Calculated outward shift of the neighbours, defect formation energy and maximum shift of a host atom of silicon vacancies

The table lists the outward shift of the neighbours, defect formation energy and maximum shift of a host atom of 7 silicon vacancies, calculated with PBE in the unnamed plane-wave code.

\begin{tabular}{lrrrrr}
\hline
crystal & crystal structure & defect & mean outward shift of neighbours (Å) & defect formation energy (eV) & max. shift of a host atom (Å) \\
\hline
CoNiSi4 & Imma & Si vacancy (next to 1 Co and 3 Ni), cell of 23 atoms & 0.023 & 1.913 & 0.1 \\
GdScSi2 & Amm2 & Si vacancy (site 2 of 2), cell of 27 atoms & -0.178 & 2.328 & 0.2 \\
Co2NiSi6 & I4/mmm & Si vacancy (next to 4 Co), cell of 44 atoms & -0.117 & 2.284 & 0.1 \\
Si7Ge4Sn & Cm & Si vacancy (site 6 of 7), cell of 23 atoms & -0.441 & 1.546 & 1.9 \\
Si & Cmcm & Si vacancy (site 1 of 3), cell of 35 atoms & -0.152 & 3.503 & 0.4 \\
Si3Sn & P-4m2 & Si vacancy (next to 2 Si and 2 Sn), cell of 31 atoms & -0.183 & 2.050 & 0.5 \\
SiGe3 & R-3m & Si vacancy, cell of 71 atoms & -0.231 & 2.320 & 0.4 \\
\hline
\end{tabular}

Within this table, the maximum shift of a host atom does not follow the defect formation energy in any clear way. The Si vacancy in Si has the highest defect formation energy, 3.503 eV, while the Si vacancy in Si7Ge4Sn has the lowest, 1.546 eV.

All defects are neutral. Their energies refer to atoms exchanged with the pure elements.